I calculated the minimum direct gap and density of 11 crystals of space group P6_3/mmc with r2SCAN, using VASP 6.6.1, and the values are collected in the table below.

```
crystal  minimum direct gap (eV)  density (g/cm³)
MoN2                       1.320             7.25
CsMgCl3                    6.109             3.09
LuYO3                      3.567             6.96
Zr2SN2                     1.977             5.52
CsNiI3                     1.510             4.92
GaInO3                     2.405             6.67
KZnP                       1.353             3.10
ZnS                        1.942             4.08
LiBeAs                     2.317             3.21
InI                        2.377             3.78
NaNbSe2                    1.271             5.58
```

Of all the crystals here, CsMgCl3 has the largest minimum direct gap, 6.109 eV, and NaNbSe2 the smallest minimum direct gap, 1.271 eV. I looked for a trend between density and minimum direct gap, but the values look scattered. I find almost equal densities for CsMgCl3 and KZnP, 3.09 g/cm³ and 3.10 g/cm³, yet the minimum direct gap is 6.109 eV for one and 1.353 eV for the other.